This table holds 7 crystals of space group P4/mmm. For each one it gives the elastic constant C33, elastic constant C13 and transverse speed of sound, as calculated with r2SCAN+rVV10 in VASP.

```
crystal,C33 (GPa),C13 (GPa),transverse speed of sound (km/s)
BaPbBi2,67.74,34.0,1.366
HgPbTe2,92.38,25.6,1.403
HgCdTe2,96.71,36.2,1.648
MgSnTe2,121.84,12.4,2.307
MgSnSe2,139.59,19.8,2.589
BaGaO2F,216.18,84.5,3.649
BaScO2F,259.63,59.2,3.904
```

The transverse speed of sound ranges from 1.366 km/s for BaPbBi2 to 3.904 km/s for BaScO2F. Sorted by transverse speed of sound, the crystals stand in exactly the same order as sorted by elastic constant C33. There is no exception. Split the table in two. The 3 crystals that contain tellurium have a mean transverse speed of sound of 1.786 km/s. The remaining ones average 2.877 km/s.